# Table of density of states near the Fermi level, mean nearest-neighbour distance and work function for films that contain titanium

I computed the density of states near the Fermi level, mean nearest-neighbour distance and work function of 8 films that contain titanium at the PBE level with the unnamed plane-wave code, and the table below summarizes the values.

| crystal | crystal structure | film | DOS within 0.2 eV of the Fermi level (states/eV per atom) | mean nearest-neighbour distance (Å) | work function (eV) |
|---|---|---|---|---|---|
| TiPt8(001) | I4/mmm | 3.9 Å | 1.2 | 2.651 | 5.47 |
| TiSe(001) | Pnma | 9.4 Å | 1.2 | 2.538 | 3.94 |
| TiZn2Ni2Au(110) | P4mm | 8.4 Å | 0.7 | 2.507 | 4.52 |
| Ti3ZnAg2Ge3(10-10) | – | 12 Å, Zn at the surface | 0.7 | 2.637 | 4.06 |
| Zr2TiTaSi4(100) | – | 8 Å, Ta at the surface | 0.6 | 2.514 | 3.87 |
| Ti3WCN(010) | Imm2 | 6.4 Å | 0.6 | 2.046 | 3.60 |
| ZrTiN2(11-20) | R-3m | 4.7 Å | 0.6 | 2.120 | 3.08 |
| TiNb4N5(110) | I4/mmm | 8.8 Å | 0.5 | 2.138 | 3.07 |

Looking at the mean nearest-neighbour distances and work functions together, a larger mean nearest-neighbour distance is mostly accompanied by a larger work function. This does not hold for TiSe(001) and TiZn2Ni2Au(110). Although the mean nearest-neighbour distance of TiSe(001) is larger (2.538 Å compared with 2.507 Å), its work function of 3.94 eV is smaller than the 4.52 eV of TiZn2Ni2Au(110). A similar mean nearest-neighbour distance does not imply a similar work function, as TiPt8(001) and Ti3ZnAg2Ge3(10-10) show: their mean nearest-neighbour distances are 2.651 Å and 2.637 Å, their work functions 5.47 eV and 4.06 eV.